**Point defects in crystals that contain nitrogen: distance to the site's neighbours and change in volume per atom**

This table gathers calculated distance to the site's neighbours and change in volume per atom for 11 point defects in crystals that contain nitrogen. The calculations were done in the unnamed code with PBE.

| crystal | crystal structure | defect | mean distance to neighbours (Å) | change in volume (%) |
|---|---|---|---|---|
| AlGaPN | P3m1 | 25% O, +0.8% biaxial strain in the (0001) plane | 2.101 | 0.122 |
| MgGeN2 | R3m | O-doped, cell of 64 atoms | 1.855 | 0.583 |
| TiNb3N4 | Imm2 | 5% C | 2.212 | 0.300 |
| Ta4Co2N | Fd-3m | Mn-doped, cell of 28 atoms | 2.754 | 0.064 |
| Zr4Hf3N7 | C2/m | O-doped, cell of 28 atoms | 2.353 | 0.072 |
| HfN | rock salt | 12.5% S | 2.482 | 6.248 |
| ZrTi2N3 | I4/mmm | Pb-doped, cell of 30 atoms | 2.422 | 4.711 |
| NbN | WC type | 12.5% C, −0.5% biaxial strain in the (0001) plane | 2.226 | -0.150 |
| Ti5C2N3 | C2/m | 16.7% B | 2.179 | 1.679 |
| ZrHfN2 | P-1 | C-doped, cell of 32 atoms | 2.272 | 0.472 |
| Sc3InN4 | P4/mmm | Ge-doped, cell of 32 atoms | 2.175 | -1.587 |

We see no clear link between the change in volume per atom and the distance to the site's neighbours among these crystals. The distance to the site's neighbours spans from 1.855 Å for O-doped MgGeN2 to 2.754 Å for Mn-doped Ta4Co2N.